Calculated values: substitution energy and change in volume per atom of point defects in crystals that contain tellurium

The table below lists the substitution energy and change in volume per atom of 12 point defects in crystals that contain tellurium, calculated with PBE+D3(BJ) in GPAW 26.7.0.

<table>
<tr><th>crystal</th><th>crystal structure</th><th>defect</th><th>substitution energy (eV)</th><th>change in volume (%)</th></tr>
<tr><td>Ga3InTeSe3</td><td>P3m1</td><td>Sb-doped, cell of 32 atoms</td><td>2.02</td><td>0.669</td></tr>
<tr><td>WMo3TeS7</td><td>P3m1</td><td>Sb-doped, cell of 36 atoms</td><td>4.27</td><td>2.057</td></tr>
<tr><td>NbWTe2Se2</td><td>P3m1</td><td>Mo-doped, cell of 24 atoms</td><td>-0.52</td><td>-0.076</td></tr>
<tr><td>Al4TeSe2S</td><td>P3m1</td><td>P-doped, cell of 32 atoms</td><td>1.53</td><td>-1.861</td></tr>
<tr><td>Ta2W2TeSe7</td><td>P3m1</td><td>I-doped, cell of 36 atoms</td><td>1.01</td><td>0.268</td></tr>
<tr><td>NbWTeS3</td><td>P3m1</td><td>Cl-doped, cell of 24 atoms</td><td>-0.48</td><td>2.171</td></tr>
<tr><td>Mo4TeSe3S4</td><td>P3m1</td><td>Bi-doped, cell of 36 atoms</td><td>4.46</td><td>2.805</td></tr>
<tr><td>GaInTe2</td><td>P-6m2</td><td>Hg-doped, cell of 32 atoms</td><td>0.57</td><td>-1.407</td></tr>
<tr><td>GaCuSb2Te5</td><td>P3m1</td><td>I-doped, cell of 36 atoms</td><td>-0.42</td><td>1.314</td></tr>
<tr><td>Ga3InTe4</td><td>P3m1</td><td>Fe-doped, cell of 32 atoms</td><td>1.60</td><td>-1.241</td></tr>
<tr><td>W2TeS3</td><td>Pmn2_1</td><td>Br-doped, cell of 24 atoms</td><td>0.54</td><td>-1.370</td></tr>
<tr><td>Ga4Te2SeS</td><td>P3m1</td><td>Ge-doped, cell of 32 atoms</td><td>1.35</td><td>0.470</td></tr>
</table>

Among these crystals, Bi-doped Mo4TeSe3S4 shows the largest change in volume per atom (2.805 %), while P-doped Al4TeSe2S shows the smallest (-1.861 %). The substitution energy and the change in volume per atom of these crystals show no evident connection.

For the neutral defects listed, energies refer to exchange of atoms with the pure elements.